Crystals of space group Im-3m: elastic constant C11 and net spin moment per atom

The table lists the elastic constant C11 and net spin moment per atom of 8 crystals of space group Im-3m, calculated with PBEsol in the unnamed plane-wave code.

| crystal | C11 (GPa) | net moment per atom (μB) |
|---|---|---|
| Mn3AlCo4 | 319.54 | 1.497 |
| MnFe4Co3 | 312.65 | 2.172 |
| Mn3AlIr4 | 297.47 | 1.486 |
| Fe4Co3Ni | 243.70 | 2.072 |
| Fe4Co3Pt | 234.18 | 2.099 |
| MnNi4Ge3 | 187.16 | 0.484 |
| Mn3AlNi4 | 161.53 | 1.595 |
| Mn3AlPt4 | 132.23 | 1.622 |

For these crystals, the elastic constant C11 and the net spin moment per atom appear unrelated. The 4 crystals in the table that contain cobalt differ in mean elastic constant C11 from the others: 277.52 GPa compared with 194.60 GPa. Of the crystals listed, Mn3AlCo4 has the highest elastic constant C11 (319.54 GPa) and Mn3AlPt4 the lowest (132.23 GPa).